Minimum direct gaps of crystals of three elements

We ran HSE06@PBE in GPAW on 8 crystals of three elements. What came out is the minimum direct gaps you see in the table. Before these runs, the structures had already been relaxed, using PBE. Don't count the mean atomic mass as a result. It comes from the formula alone.

| crystal | minimum direct gap (eV) | mean atomic mass (u) |
|---|---|---|
| SiP2O7 (P6_3/m) | 7.883 | 20.20 |
| YTaO4 (P2_1) | 5.282 | 55.64 |
| Al2CdS4 (spinel) | 3.497 | 42.09 |
| ZrSnO4 (P-4m2) | 3.352 | 45.66 |
| PIF4 (P4/nmm) | 3.279 | 38.98 |
| Rb3NbSe4 (I-42m) | 3.145 | 83.15 |
| GaIn3P4 (P-4m2) | 1.295 | 67.26 |
| LiNbSe3 (R3c) | 1.173 | 67.35 |

For the minimum direct gap, the two ends are SiP2O7 at 7.883 eV and LiNbSe3 at 1.173 eV. The minimum direct gap and the mean atomic mass mostly pull in opposite directions. The crystals with the larger minimum direct gap tend to have the lower mean atomic mass. The trend isn't perfect. Compare YTaO4 with PIF4. Minimum direct gap: 5.282 eV and 3.279 eV. Mean atomic mass: 55.64 u and 38.98 u. So YTaO4 has the larger minimum direct gap, but its mean atomic mass is higher.